The surface energy and work function of films with (11-20) faces

The table below holds the surface energy and work function of 8 films with (11-20) faces. All values were calculated with LDA in GPAW 26.7.0.

```
crystal          crystal structure   film  surface energy (J/m²)  work function (eV)
ZrTiN2(11-20)                 R-3m  7.7 Å                   3.12               3.121
MgAl2(11-20)                 P-3m1  5.9 Å                   0.92               4.032
NbAlN2(11-20)                 R-3m  4.3 Å                   3.17               4.145
HfTaN2(11-20)                P-6m2  6.0 Å                   2.91               4.272
WMoN2(11-20)              P6_3/mmc  4.2 Å                   2.83               4.380
InAg2(11-20)                   R3m  7.6 Å                   0.83               4.394
AlIr(11-20)                   R-3m  8.4 Å                   2.43               4.710
AlGa2Sb3(11-20)               P3m1  6.5 Å                   0.69               4.877
```

In the table, the largest work function belongs to AlGa2Sb3(11-20) (4.877 eV) and the smallest work function to ZrTiN2(11-20) (3.121 eV). On the whole, the work function falls as the surface energy rises, though not in every case. The tendency does not hold for HfTaN2(11-20) and MgAl2(11-20): the surface energy of HfTaN2(11-20) is higher (2.91 J/m² against 0.92 J/m²), but its work function, 4.272 eV, is larger than that of MgAl2(11-20), 4.032 eV.